Densities of states near the Fermi level for a set of crystals of two elements

Below are densities of states near the Fermi level for 17 crystals of two elements. These are calculated values, obtained with LDA (VWN) in FLEUR MaX-R8.1. Relaxation of the structures was done earlier with PBEsol, not with the method used here. Unlike the other columns, the mean atomic mass follows directly from the formula.

```
crystal   structure  DOS within 0.2 eV of the Fermi level (states/eV per atom)  mean atomic mass (u)
NbRu3    Cu3Au type                                                       1.10                  99.0
SrLi      CsCl type                                                       1.02                  47.3
TiBi      NiAs type                                                       0.96                 128.4
LaAg2          Imma                                                       0.83                 118.2
AlRu      CsCl type                                                       0.78                  64.0
TiH        P4_2/mmc                                                       0.59                  24.4
CrSb2          Pnnm                                                       0.59                  98.5
YSe       rock salt                                                       0.49                  83.9
InAg          Fd-3m                                                       0.38                 111.3
Mg3Pd2        P-3m1                                                       0.38                  57.2
ZrN       rock salt                                                       0.33                  52.6
NbN        wurtzite                                                       0.30                  53.5
Al3Ni2        P-3m1                                                       0.26                  39.7
AgAu             Pm                                                       0.26                 152.4
SnP3           R-3m                                                       0.24                  52.9
Al3Ag5         Cmmm                                                       0.22                  77.5
ScSb      rock salt                                                       0.18                  83.4
```

For these crystals, the density of states near the Fermi level and the mean atomic mass appear unrelated. NbRu3 has the highest density of states near the Fermi level in the table, at 1.10 states/eV per atom. ScSb has the lowest, at 0.18 states/eV per atom.